For this exercise we calculated the degree of spin polarisation near the Fermi level and maximum atomic spin moment of 9 crystals that contain manganese with optB88-vdW, using VASP, and collected the results in the table. Before the calculations, all structures were relaxed with a different method, PBEsol. The mean atomic mass is included for comparison. It is taken from the formula and does not depend on the calculations.

| crystal | structure | degree of spin polarisation (%) | mean atomic mass (u) | max. spin moment of an atom (μB) |
|---|---|---|---|---|
| MnSi | NiAs type | 6.1 | 42 | 0.1 |
| MnCo3Si3Pb | R3 | 54.6 | 65 | 1.5 |
| MnAl2Co | P4/mmm | 61.9 | 42 | 1.5 |
| Mn2Fe2N | Cmmm | 10.8 | 47 | 2.0 |
| BaNbMnP2 | I-4m2 | 25.9 | 69 | 2.2 |
| BaNbMnBi2 | I-4m2 | 42.4 | 141 | 3.1 |
| Mn2Ni4AuSi | R-3m | 26.6 | 71 | 3.3 |
| Mn2Ni4HgSi | R-3m | 15.6 | 72 | 3.3 |
| TaMnSi2Pb2 | C2/m | 26.5 | 118 | 3.4 |

For these crystals, the mean atomic mass and the degree of spin polarisation near the Fermi level appear to vary independently of each other. The degree of spin polarisation near the Fermi level is highest for MnAl2Co, at 61.9 %, and lowest for MnSi, at 6.1 %.